Calculated volume per atom and density of states near the Fermi level of crystals that contain carbon

Listed here are 8 crystals that contain carbon together with their volume per atom and density of states near the Fermi level. The calculations used PBEsol as implemented in GPAW. Mean atomic masses come straight from the formulas, not from the calculations.

| crystal | structure | volume per atom (Å³) | DOS within 0.2 eV of the Fermi level (states/eV per atom) | mean atomic mass (u) |
|---|---|---|---|---|
| TaSnPbC | P3m1 | 20.8 | 0.64 | 129.72 |
| Ge2SnPb4C3 | P3m1 | 21.9 | 0.41 | 112.88 |
| Si7C | Amm2 | 17.3 | 0.11 | 26.08 |
| HfTaCN | R3m | 11.3 | 0.29 | 96.36 |
| Ag6SeC | P-6m2 | 17.0 | 0.29 | 92.28 |
| SiSnC2 | Pmm2 | 14.5 | 0.34 | 42.70 |
| BaPd2TeC | P4mm | 20.5 | 0.40 | 97.96 |
| TaNbCS | Imm2 | 13.2 | 0.16 | 79.48 |

At the top of the range in volume per atom stands Ge2SnPb4C3 with 21.9 Å³. At the bottom stands HfTaCN with 11.3 Å³. Crystals with a higher density of states near the Fermi level mostly have a larger volume per atom as well. HfTaCN and Si7C go against this: HfTaCN has the higher density of states near the Fermi level of the two (0.29 states/eV per atom against 0.11 states/eV per atom), yet its volume per atom is smaller, 11.3 Å³ against 17.3 Å³.